**Crystals of space group Pnma and their volume per atom and formation energy**

Below are 8 crystals of space group Pnma. The columns give their volume per atom and formation energy. These values come from PBE calculations in VASP 6.6.1. The mean atomic mass does not come from the calculations. The formula fixes it.

| crystal | volume per atom (Å³) | formation energy (eV/atom) | mean atomic mass (u) |
|---|---|---|---|
| FeNiSi | 11.34 | -0.422 | 47.5 |
| RuSi | 13.65 | -0.554 | 64.6 |
| BaCa2MnAs3 | 27.91 | -0.894 | 71.0 |
| PrFe3Ni | 16.19 | 0.148 | 73.4 |
| Sc2HfCoGe3 | 17.42 | -0.692 | 77.9 |
| SmNi2Ge | 16.50 | -0.586 | 85.1 |
| HoCoGe | 17.29 | -0.669 | 98.8 |
| TmNiSn | 19.82 | -0.665 | 115.4 |

Of all crystals here, PrFe3Ni has the highest formation energy. Its value is 0.148 eV/atom. The lowest formation energy is that of BaCa2MnAs3, at -0.894 eV/atom. The formation energy mostly falls as the volume per atom grows. A few crystals may break this pattern. PrFe3Ni and FeNiSi go against this tendency. PrFe3Ni has the larger volume per atom, 16.19 Å³ against 11.34 Å³. Yet its formation energy is higher, 0.148 eV/atom against -0.422 eV/atom. PrFe3Ni and SmNi2Ge have nearly the same volume per atom, 16.19 Å³ and 16.50 Å³. Their formation energy differs clearly, 0.148 eV/atom against -0.586 eV/atom. Volumes from PBE tend to be slightly larger than measured ones. So the densities come out slightly too low.